The following table gives the density of states near the Fermi level and change in volume per atom of 11 gallium-doped crystals. The values are results of PBEsol calculations carried out in VASP 6.6.1.

| crystal | crystal structure | defect | DOS within 0.4 eV of the Fermi level (states/eV per atom) | change in volume (%) |
|---|---|---|---|---|
| HgPt3 | Cu3Au type | Ga-doped, cell of 32 atoms | 0.9 | -1.0 |
| MnPt3 | Cu3Au type | Ga-doped, cell of 32 atoms | 0.8 | 0.1 |
| Cd | hcp | Ga-doped, cell of 36 atoms | 0.3 | 0.0 |
| CoNi2Si6 | I4/mmm | Ga-doped, cell of 36 atoms | 0.2 | 0.3 |
| PtTe | R-3m | Ga-doped, cell of 28 atoms | 0.5 | 0.1 |
| Hf3Rh3Si2Ge | P-6 | Ga-doped, cell of 27 atoms | 0.6 | 0.6 |
| Co9S8 | Fm-3m | Ga-doped, cell of 34 atoms | 0.5 | 4.3 |
| W3Si5Ge | Cm | Ga-doped, cell of 27 atoms | 0.2 | 0.6 |
| CoSi2 | I4/mmm | Ga-doped, +1% biaxial strain in the (001) plane, cell of 24 atoms | 0.4 | 0.7 |
| SiGe2Sn | P3m1 | Ga-doped, cell of 36 atoms | 0.1 | 0.0 |
| Al3Co | Cu3Au type | Ga-doped, cell of 32 atoms | 0.4 | 0.0 |

Ga-doped HgPt3 shows the highest density of states near the Fermi level in the table (0.9 states/eV per atom), Ga-doped SiGe2Sn the lowest (0.1 states/eV per atom). Whether the change in volume per atom is high or low tells little about the density of states near the Fermi level of these crystals. For the 3 crystals that contain platinum, the mean density of states near the Fermi level comes to 0.7 states/eV per atom. The remaining crystals average 0.3 states/eV per atom.